Computed minimum direct gaps for crystals that contain magnesium

The minimum direct gaps of 7 crystals that contain magnesium were calculated with PW91 in FLEUR MaX-R8.1, and the results are collected in the following table. Prior to these calculations, all structures were relaxed with PBEsol. Unlike the other columns, the mean atomic mass is determined by the formula alone and was not calculated.

| crystal | structure | minimum direct gap (eV) | mean atomic mass (u) |
|---|---|---|---|
| MgZnO2 | R-3m | 3.02 | 30.42 |
| Mg3ZnSn2O8 | R-3m | 1.38 | 35.98 |
| MgCd2SeS2 | Imm2 | 1.58 | 65.37 |
| MgScSe2I | P2/m | 1.22 | 70.82 |
| MgZnPbS3 | P3m1 | 1.66 | 65.51 |
| MgZnSeS | R3m | 1.96 | 50.18 |
| CaMg2Bi2 | P-3m1 | 0.58 | 101.33 |

A higher mean atomic mass is, for most entries, accompanied by a smaller minimum direct gap. One exception concerns MgZnPbS3 and Mg3ZnSn2O8. The mean atomic mass is higher for MgZnPbS3 (65.51 u) than for Mg3ZnSn2O8 (35.98 u), whereas the minimum direct gap is larger for MgZnPbS3 (1.66 eV) than for Mg3ZnSn2O8 (1.38 eV). The 4 crystals that contain zinc have a mean minimum direct gap of 2.00 eV, compared with 1.13 eV for the others. MgZnO2 and CaMg2Bi2 mark the two ends of the minimum direct gap range, at 3.02 eV and 0.58 eV respectively.